Values of band gaps for 8 crystals that contain sulfur are given below. They were calculated with VASP 6.6.1 at the PBEsol+D3(BJ) level. The crystal structures were relaxed beforehand with PBEsol. Mean atomic mass comes from the chemical formula, not from the calculations.

```
crystal       structure  band gap (eV)  mean atomic mass (u)
RbYbSeS             R3m           0.00                  92.4
RbYb2TlSe2S2        R3m           0.00                 107.3
AgBi2S3Cl        P2_1/m           0.55                  93.9
Cu2SeC2SN2           Pm           1.99                  36.3
ZnS                 R3m           2.12                  48.7
GeS2              I-42d           2.33                  45.6
LiGaS2             P2_1           2.38                  35.2
CsHSO4           P2_1/c           5.63                  32.9
```

Mean band gap: 0.66 eV for the 3 crystals that contain selenium, 2.60 eV for the rest. Where the mean atomic mass is higher, the band gap is mostly smaller. AgBi2S3Cl and RbYbSeS go against this tendency. AgBi2S3Cl has the higher mean atomic mass of the two (93.9 u against 92.4 u). Yet its band gap is larger: 0.55 eV against 0.00 eV.